For 12 point defects in crystals that contain aluminium, the outward shift of the neighbours, density of states near the Fermi level and maximum shift of a host atom were calculated with PBEsol in VASP 6.6.1. The values are given below.

```
crystal,crystal structure,defect,mean outward shift of neighbours (Å),DOS within 0.4 eV of the Fermi level (states/eV per atom),max. shift of a host atom (Å)
Ti4Nb3Al9,P4/mmm,"Ti-on-Nb antisite (site 1 of 2), cell of 32 atoms",-0.01,0.650,0.016
TiAl2,Cmcm,"Al vacancy (next to 6 Al and 6 Ti), cell of 35 atoms",0.00,0.719,0.029
Zr6AlSn,Pm-3,"Zr-on-Sn antisite, cell of 32 atoms",-0.03,1.136,0.051
AlCu,R-3m,"Al vacancy, cell of 31 atoms",-0.02,0.358,0.060
AlAg,R-3m,"Ag-on-Al antisite, cell of 32 atoms",0.02,0.321,0.069
Al5CuMo2,P4/mmm,"Cu-on-Mo antisite (next to 12 Al), cell of 32 atoms",0.00,0.231,0.096
Al3CuAg,P3m1,"Cu-on-Ag antisite, cell of 30 atoms",-0.06,0.302,0.119
NbAl10Mo,P312,"Al vacancy (site 5 of 5), cell of 35 atoms",-0.02,0.514,0.119
Al6CuPt2,P-3m1,"Pt-on-Al antisite (next to 6 Al, 3 Cu and 1 Pt), cell of 36 atoms",-0.03,0.361,0.162
Hf4Al6AgAu,C2/m,"Al vacancy (next to 4 Al and 2 Au), cell of 35 atoms",-0.13,0.743,0.165
Al7Cu,C2/m,"Al vacancy (site 4 of 4), cell of 23 atoms",-0.05,0.405,0.329
Al2CuSiN4,P-6m2,"Al-on-Cu antisite, cell of 32 atoms",-0.05,0.113,0.503
```

Of all entries, the outward shift of the neighbours is largest for the Ag-on-Al antisite in AlAg, at 0.02 Å, and smallest for the Al vacancy in Hf4Al6AgAu, at -0.13 Å. The maximum shift of a host atom and the outward shift of the neighbours tend to move in opposite directions. Against the tendency, the outward shift of the neighbours of the Ag-on-Al antisite in AlAg is larger than that of the Ti-on-Nb antisite in Ti4Nb3Al9 (0.02 Å against -0.01 Å), although the Ag-on-Al antisite in AlAg has the larger maximum shift of a host atom (0.069 Å against 0.016 Å). A further exception is found for the Cu-on-Mo antisite in Al5CuMo2 and the Zr-on-Sn antisite in Zr6AlSn: the Cu-on-Mo antisite in Al5CuMo2 has the larger maximum shift of a host atom (0.096 Å against 0.051 Å), yet its outward shift of the neighbours is larger than that of the Zr-on-Sn antisite in Zr6AlSn (0.00 Å against -0.03 Å). Similar maximum shift of a host atom, different outward shift of the neighbours: the Pt-on-Al antisite in Al6CuPt2 has 0.162 Å and -0.03 Å, the Al vacancy in Hf4Al6AgAu has 0.165 Å and -0.13 Å.